Below are shear modulus and band gap for 6 crystals that contain oxygen. Every value is a calculated result. The calculations used r2SCAN and were run in VASP.

```
crystal,shear modulus (GPa),band gap (eV)
MgO (Pm-3n),36.79,3.4
BaSrZr2O6 (P4/mmm),98.29,3.8
ZrHfO4 (I4_1/a),68.23,4.8
SrCaO2 (R-3m),68.14,3.9
CaHgO2 (R-3m),16.01,2.6
SiO2 (Pbcn),238.03,6.7
```

The band gap and the shear modulus mostly rise together. Where the band gap is larger, the shear modulus is usually higher too. The tendency does not hold for every pair. For ZrHfO4, the band gap is larger than for BaSrZr2O6 (4.8 eV and 3.8 eV), but the shear modulus is lower (68.23 GPa and 98.29 GPa).